# Calculated Poisson's ratio and transverse speed of sound for crystals of three elements

For 7 crystals of three elements I calculated the Poisson's ratio and transverse speed of sound with SevenNet-l3i5 in SevenNet. The results are in the table that follows. The column with the mean atomic mass comes from the formula alone.

```
crystal	structure	Poisson's ratio	transverse speed of sound (km/s)	mean atomic mass (u)
TaNbO4	P2_1/c	0.36	3.07	56
Fe2CoNi	Pmma	0.36	2.86	57
ZrHf3O8	P1	0.30	3.19	63
HfMo2N3	P6_3/mmc	0.28	2.99	69
TaCo2Ru	P4/mmm	0.40	1.91	100
CuAg5Sn2	Pmm2	0.43	1.13	105
Ti2Co3Ir3	R-3m	0.35	2.44	106
```

The data show an inverse link between Poisson's ratio and transverse speed of sound, although some crystals may not follow it. I find that TaNbO4 and Ti2Co3Ir3 break the tendency. TaNbO4 has the higher Poisson's ratio (0.36 to 0.35), while its transverse speed of sound, 3.07 km/s, is higher than that of Ti2Co3Ir3, 2.44 km/s. Of all entries, CuAg5Sn2 shows the highest Poisson's ratio (0.43), while HfMo2N3 shows the lowest Poisson's ratio (0.28).